**Computed values of mean nearest-neighbour distance, density and formation energy in crystals that contain calcium**

The workflow computed mean nearest-neighbour distance, density and formation energy for 10 crystals that contain calcium. It used PET-OMAD-S as the method and UPET as the program. The results are collected in the following table.

| crystal | structure | mean nearest-neighbour distance (Å) | density (g/cm³) | formation energy (eV/atom) |
|---|---|---|---|---|
| CaMg14Zr | P-6m2 | 3.125 | 2.1 | 0.031 |
| CaLi2HfSn4 | P4/mmm | 3.070 | 6.8 | -0.456 |
| Ca4SiIBr3 | P-43m | 2.948 | 2.8 | -1.227 |
| Ca4IBr7 | Cm | 2.880 | 3.6 | -2.109 |
| CaAl2Te4 | P-42m | 2.694 | 4.0 | -0.622 |
| CaPd2As2 | I4/mmm | 2.638 | 7.2 | -0.756 |
| CaZrPN | R3m | 2.436 | 4.5 | -1.377 |
| CaPbH4 | Pmn2_1 | 2.235 | 5.6 | -0.088 |
| Ca4ZnCdN4 | Cmmm | 2.112 | 4.0 | -0.719 |
| Ca3Mg5C16 | Fmmm | 1.595 | 2.1 | 0.359 |

The mean nearest-neighbour distance ranges from 1.595 Å for Ca3Mg5C16 to 3.125 Å for CaMg14Zr. No clear tendency links the formation energy to the mean nearest-neighbour distance in these data.